## Computed bulk modulus, Young's modulus, Debye temperature and lattice parameter c of crystals of the NiAs type

I calculated bulk modulus, Young's modulus, Debye temperature and lattice parameter c for 13 crystals of the NiAs type with PET-OMat-S, using UPET. The results are collected in the table below.

```
crystal	bulk modulus (GPa)	Young's modulus (GPa)	elastic Debye temperature (K)	c (Å)
GeSn	45	31.10	153.28	7.017
SiGe	59	39.84	226.56	5.607
NiS	129	50.29	251.42	5.181
PtPb	79	62.49	148.24	5.526
AlAg	86	74.22	265.21	8.978
NiGe	138	79.63	267.46	4.937
NiTe	93	89.72	252.79	5.295
PtSn	121	105.45	214.69	5.495
ScSe	82	105.49	348.41	6.517
ZnCo	138	130.04	347.75	8.340
ZrTe	97	150.92	324.57	7.982
CoCu	170	179.99	408.68	8.427
TaAs	166	250.89	366.33	7.094
```

The Young's modulus and the bulk modulus tend to rise together: a higher Young's modulus usually comes with a higher bulk modulus. An exception is ScSe: its Young's modulus (105.49 GPa) is higher than that of NiS (50.29 GPa), yet its bulk modulus (82 GPa) is lower than that of NiS (129 GPa).